Silicon-doped crystals and their distance to the site's neighbours and change in volume per atom

For 19 silicon-doped crystals, the table gives the distance to the site's neighbours and change in volume per atom. The calculations used r2SCAN as implemented in VASP.

| crystal | crystal structure | defect | mean distance to neighbours (Å) | change in volume (%) |
|---|---|---|---|---|
| BPO4 | I-4 | Si-doped, cell of 48 atoms | 1.66 | 4.7 |
| SrTiO3 | cubic perovskite | Si-doped, cell of 40 atoms | 1.84 | -2.3 |
| BP | zinc blende | Si-doped, cell of 54 atoms | 2.01 | 0.3 |
| Al2BP3 | P3m1 | Si-doped, cell of 24 atoms | 2.24 | -1.6 |
| BeS | zinc blende | Si-doped, cell of 54 atoms | 2.25 | 0.8 |
| AlInB2P4 | Amm2 | Si-doped, cell of 32 atoms | 2.27 | -0.8 |
| AlInP2 | P-4m2 | Si-doped, cell of 32 atoms | 2.32 | -0.7 |
| InAgSe2 | I-42d | Si-doped, cell of 40 atoms | 2.33 | -0.9 |
| Cu2ZnSnSe4 | I-42m | Si-doped, cell of 32 atoms | 2.33 | -2.2 |
| GaB2As3 | P3m1 | Si-doped, cell of 24 atoms | 2.37 | 4.1 |
| Ga3SbAs2 | P3m1 | Si-doped, cell of 24 atoms | 2.40 | -0.9 |
| Al3AsP2 | P3m1 | Si-doped, cell of 24 atoms | 2.44 | 0.2 |
| AlIr | CsCl type | Si-doped, cell of 32 atoms | 2.55 | -0.2 |
| TiNbAl2Ru4 | P4/mmm | Si-doped, cell of 32 atoms | 2.60 | -0.5 |
| InSb | zinc blende | Si-doped, cell of 32 atoms | 2.65 | -0.6 |
| Al2GaSb3 | P3m1 | Si-doped, cell of 36 atoms | 2.65 | 0.2 |
| AlGaIn2Sb4 | P-4m2 | Si-doped, cell of 32 atoms | 2.65 | 0.4 |
| Al5GaSb6 | P3m1 | Si-doped, cell of 36 atoms | 2.66 | 0.2 |
| Al5Co2 | P6_3/mmc | Si-doped, cell of 28 atoms | 2.77 | -0.4 |

The distance to the site's neighbours ranges from 1.66 Å for Si-doped BPO4 to 2.77 Å for Si-doped Al5Co2. The distance to the site's neighbours shows no clear trend with the change in volume per atom. The mean distance to the site's neighbours is 2.11 Å over the 5 crystals that contain boron and 2.46 Å over the remaining ones.